**A table of densities for crystals that contain magnesium**

Below you will find 9 crystals that contain magnesium, together with their densities. These numbers were calculated using VASP and PBE. Only the mean atomic mass column was not calculated in this way: it is taken from the formula. Measured volumes are usually slightly smaller than those from PBE, so its densities tend to be slightly too low.

```
crystal	density (g/cm³)	mean atomic mass (u)
NaMg2Si2 (P6/mmm)	1.65	25.55
Mg3SnN2 (I4/mmm)	2.48	36.61
Mg3Al3Pd2 (Pm-3m)	3.75	45.84
MgBe2Te2O (P4mm)	4.06	52.25
Mg2Br3 (P1)	3.09	57.66
DyMgF (Pmmn)	5.46	68.60
Pr3MgH2 (I4/mmm)	5.83	74.84
MgI (Fd-3m)	3.82	75.60
Mg2Cd3Te (P6mm)	5.44	85.57
```

There is a tendency here: the higher the density, the higher the mean atomic mass. It does not hold for every pair. Compare DyMgF with MgI. Although DyMgF has the higher density of the two (5.46 g/cm³ and 3.82 g/cm³), its mean atomic mass of 68.60 u is lower than the 75.60 u of MgI. You might expect the heavier atoms of MgI to make it denser than DyMgF. It is less dense, however, because its volume per atom is larger (32.9 Å³ against 20.9 Å³). Density is mean atomic mass over volume per atom, so the larger volume wins. Compare Mg3Al3Pd2 with MgI. Their density is almost identical, at 3.75 g/cm³ and 3.82 g/cm³, yet the mean atomic mass is 45.84 u for Mg3Al3Pd2 and 75.60 u for MgI.